This entry collects density and lattice parameter a for 6 crystals of space group P4/mmm that contain rhodium. The values come from PBEsol calculations carried out in the unnamed plane-wave code.

```json
[
  {"crystal": "Al3Cu2Rh", "density (g/cm³)": 6.6, "a (Å)": 3.009},
  {"crystal": "Al3Ni2Rh", "density (g/cm³)": 6.8, "a (Å)": 2.900},
  {"crystal": "Al3RhRu2", "density (g/cm³)": 8.1, "a (Å)": 2.970},
  {"crystal": "Al3RhIr2", "density (g/cm³)": 11.8, "a (Å)": 2.984},
  {"crystal": "TaRh", "density (g/cm³)": 15.3, "a (Å)": 2.838},
  {"crystal": "AuRh", "density (g/cm³)": 16.4, "a (Å)": 2.782}
]
```

Crystals with a larger lattice parameter a generally have a lower density, though not without exception. Al3RhIr2 and Al3Ni2Rh run against this trend. The lattice parameter a of Al3RhIr2 is larger (2.984 Å versus 2.900 Å), while its density is higher (11.8 g/cm³ versus 6.8 g/cm³).